### Computed volume per atom, Poisson's ratio, density and maximum zone-centre phonon frequency without LO shift for a set of crystals that contain barium

The 10 crystals that contain barium considered here were each calculated with PBEsol, using VASP, and their volume per atom, Poisson's ratio, density and maximum zone-centre phonon frequency without LO shift are collected in the table.

\begin{tabular}{lrrrr}
\hline
crystal & volume per atom (Å³) & Poisson's ratio & density (g/cm³) & max. phonon at Γ, no LO shift (cm⁻¹) \\
\hline
BaCl2 (fluorite) & 31.97 & 0.33 & 3.605 & 163.8 \\
BaCaTi2O6 (Fm-3m) & 12.04 & 0.24 & 5.089 & 803.5 \\
BaSr3O4 (Pm-3m) & 17.96 & 0.25 & 5.365 & 291.5 \\
BaFe2P2 (I4/mmm) & 17.34 & 0.24 & 5.955 & 431.6 \\
Ba2NbO4 (I4/mmm) & 15.69 & 0.31 & 6.523 & 534.0 \\
BaHgF4 (R-3m) & 16.87 & 0.45 & 6.790 & 320.7 \\
BaRuO3 (cubic perovskite) & 12.67 & 0.27 & 7.510 & 513.1 \\
Ba2TiTaO6 (Fm-3m) & 13.18 & 0.25 & 7.554 & 734.8 \\
BaHf2PbO6 (Pmm2) & 14.20 & 0.27 & 9.324 & 738.5 \\
BaPd2Bi2 (P4/mmm) & 26.63 & 0.32 & 9.581 & 167.0 \\
\hline
\end{tabular}

On the whole, a higher maximum zone-centre phonon frequency without LO shift is accompanied by a smaller volume per atom. BaHf2PbO6 and BaRuO3 go against this tendency. BaHf2PbO6 has the higher maximum zone-centre phonon frequency without LO shift of the two (738.5 cm⁻¹ against 513.1 cm⁻¹). Yet its volume per atom is larger: 14.20 Å³ against 12.67 Å³. Of the crystals in the table, 6 contain oxygen. Their maximum zone-centre phonon frequency without LO shift averages 602.6 cm⁻¹, against 270.8 cm⁻¹ for the others.